### Films that contain lead and their calculated electron affinity, minimum direct gap and ionisation energy

The table below lists the electron affinity, minimum direct gap and ionisation energy of 10 films that contain lead, calculated at the LDA level with GPAW. The crystal structures used in these calculations had previously been relaxed at the PBEsol level.

```
crystal,crystal structure,film,electron affinity (eV),minimum direct gap (eV),ionisation energy (eV)
WPbO4(001),I4_1/a,11.9 Å,4.529,2.92,7.37
PbCl2(010),Pnma,9.0 Å,3.608,3.34,6.95
BaPbTe2(110),–,"10 Å, Pb at the surface",4.786,0.83,5.52
CdPbS2(100),Pmn2_1,7.7 Å,3.984,1.51,5.48
Pb3Te2S(100),I4/mmm,4.5 Å,3.766,1.13,4.85
Ge2SnPb3Te6(110),–,"10 Å, Ge at the surface",4.421,0.44,4.80
SnPb2Te2Se(10-10),P-3m1,15.4 Å,4.210,0.40,4.61
Pb2SeS(110),P4/mmm,12.0 Å,3.636,0.92,4.56
Sn2Pb3Te3Se2(010),Imm2,9.4 Å,3.962,0.55,4.38
SnPbTe2(110),–,"10 Å, Sn at the surface",4.094,0.23,4.33
```

The minimum direct gap ranges from 0.23 eV for SnPbTe2(110) to 3.34 eV for PbCl2(010). Across the table, the ionisation energy generally follows the minimum direct gap: where the minimum direct gap is larger, the ionisation energy is usually higher too. For Pb3Te2S(100) and BaPbTe2(110) the tendency does not hold. With 1.13 eV, the minimum direct gap of Pb3Te2S(100) is larger than the 0.83 eV of BaPbTe2(110), yet its ionisation energy, 4.85 eV, is lower than 5.52 eV. For the 6 crystals that contain tellurium, the mean minimum direct gap amounts to 0.60 eV, whereas the other crystals have a mean of 2.17 eV.